For 6 crystals with the zinc-blende structure that contain tellurium, the density, lattice parameter a and formation energy were calculated with PET-OMat-S using UPET 0.3.1, and the results are given below. Unlike the other columns, the mean atomic mass is determined by the composition alone and does not come from the calculations.

| crystal | density (g/cm³) | a (Å) | formation energy (eV/atom) | mean atomic mass (u) |
|---|---|---|---|---|
| HgTe | 7.35 | 6.6690 | −0.16 | 164.09 |
| LuTe | 6.51 | 6.7589 | −0.68 | 151.28 |
| AgTe | 6.16 | 6.3330 | 0.04 | 117.73 |
| CdTe | 5.48 | 6.6271 | −0.46 | 120.00 |
| BeTe | 4.99 | 5.6670 | −0.38 | 68.31 |
| MgTe | 3.65 | 6.5132 | −0.88 | 75.95 |

At the upper end of the range of lattice parameter a lies LuTe with 6.7589 Å. At the lower end lies BeTe with 5.6670 Å. A tendency is seen for the mean atomic mass to be higher where the lattice parameter a is larger. One deviation is found for LuTe and HgTe. The lattice parameter a is 6.7589 Å for LuTe and 6.6690 Å for HgTe, while the mean atomic mass is 151.28 u and 164.09 u, so the mean atomic mass of LuTe is lower despite its larger lattice parameter a. HgTe and CdTe have nearly the same lattice parameter a (6.6690 Å and 6.6271 Å), but clearly different values of the mean atomic mass (164.09 u and 120.00 u).